### Films with (001) faces: work function, density of states near the Fermi level and surface energy

The 14 films with (001) faces in the table below were treated with LDA in SIESTA, and their calculated work function, density of states near the Fermi level and surface energy are listed.

| crystal | crystal structure | film | work function (eV) | DOS within 0.2 eV of the Fermi level (states/eV per atom) | surface energy (J/m²) |
|---|---|---|---|---|---|
| BaNiS2(001) | P4/nmm | 8.8 Å | 4.103 | 0.453 | 0.40 |
| CrGeTe2(001) | Pnnm | 6.1 Å | 4.652 | 0.511 | 0.71 |
| Li4RhH4(001) | I4/m | 6.1 Å | 3.036 | 0.203 | 0.92 |
| Ni3Sn4(001) | C2/m | 9.9 Å | 4.356 | 0.553 | 1.31 |
| NiSi(001) | P2_13 | 6.8 Å | 4.746 | 0.372 | 1.36 |
| Al2Ni(001) | Immm | 8.0 Å | 4.074 | 0.505 | 1.81 |
| VO2(001) | P4_2/mnm | 4.2 Å | 4.673 | 0.396 | 2.04 |
| MnAu2(001) | I4/mmm | 8.7 Å | 4.873 | 0.642 | 2.15 |
| TiSi2(001) | Fddd | 8.6 Å | 3.696 | 0.726 | 2.34 |
| ZrAg(001) | P4/nmm | 19.6 Å | 3.279 | 0.869 | 2.78 |
| PtMo(001) | Pmma | 14.7 Å | 5.262 | 0.796 | 2.85 |
| Pt2Mo(001) | Immm | 4.1 Å | 5.662 | 1.926 | 3.28 |
| VNi2(001) | Immm | 11.3 Å | 4.879 | 1.148 | 3.58 |
| MoB(001) | Cmcm | 7.7 Å | 4.440 | 0.674 | 4.12 |

MoB(001) shows the highest surface energy (4.12 J/m²) and BaNiS2(001) the lowest (0.40 J/m²). Crystals with a higher density of states near the Fermi level generally have a higher surface energy as well.

This tendency is not without exceptions. CrGeTe2(001) has a higher density of states near the Fermi level than NiSi(001) (0.511 states/eV per atom against 0.372 states/eV per atom), yet its surface energy is lower (0.71 J/m² against 1.36 J/m²). Separating the table into the 3 crystals that contain molybdenum and the others gives mean surface energies of 3.42 J/m² and 1.76 J/m² respectively.